The maximum atomic spin moments of 10 crystals of space group C2 were computed with r2SCAN in VASP. The table collects the results. All structures were first relaxed with PBEsol. Unlike the other columns, the mean atomic mass comes from the formula, not from the calculations.

| crystal | max. spin moment of an atom (μB) | mean atomic mass (u) |
|---|---|---|
| V2MnCrO7 | 4.283 | 29.2 |
| V2MnNiO7 | 4.261 | 29.8 |
| FeNi2Pd2Pt | 3.337 | 96.9 |
| GaFe2AgTe4 | 3.273 | 100.0 |
| Ti2FeSeS2 | 2.996 | 49.1 |
| KCrSb2S7 | 2.904 | 50.8 |
| KCrP2O7 | 2.869 | 24.1 |
| Fe3Ni3C2 | 2.519 | 46.0 |
| ZnCrSi | 2.112 | 48.5 |
| Fe6NiPtB8 | 1.719 | 42.2 |

The maximum atomic spin moment shows no clear trend with the mean atomic mass. Crystals that contain oxygen (3 of them) have a mean maximum atomic spin moment of 3.804 μB, compared with 2.694 μB for the others. The maximum atomic spin moment is largest for V2MnCrO7 and smallest for Fe6NiPtB8.